Calculations with SCAN in VASP gave the densities of states near the Fermi level shown here for 11 crystals of three elements. All structures had been relaxed with PBEsol before these calculations. Mean atomic mass: obtained from the formula, not computed.

| crystal | structure | DOS within 0.2 eV of the Fermi level (states/eV per atom) | mean atomic mass (u) |
|---|---|---|---|
| TiRuS4 | Cmmm | 0.547 | 46.2 |
| Si2Ge3Sn3 | P3m1 | 0.048 | 78.8 |
| HfNb3N4 | R-3m | 0.415 | 64.2 |
| Ni2Ir4Ge3 | Amm2 | 0.632 | 122.7 |
| Ga3AgSn | R3m | 0.336 | 87.1 |
| SrPt2As2 | P4/nmm | 0.563 | 125.5 |
| Zn3SbP | Pmm2 | 0.159 | 69.8 |
| Ta4VC5 | R-3m | 0.368 | 83.5 |
| Ti3NbSi4 | Pmmm | 0.521 | 43.6 |
| KCoF3 | cubic perovskite | 0.920 | 31.0 |
| NiPdSi2 | P2_1/m | 0.285 | 55.3 |

The highest density of states near the Fermi level in the table belongs to KCoF3 (0.920 states/eV per atom), the lowest density of states near the Fermi level to Si2Ge3Sn3 (0.048 states/eV per atom). Between mean atomic mass and density of states near the Fermi level there is no evident correlation here. Splitting the table into the 3 crystals that contain silicon and the rest gives a mean density of states near the Fermi level of 0.285 states/eV per atom for the first group and 0.492 states/eV per atom for the second.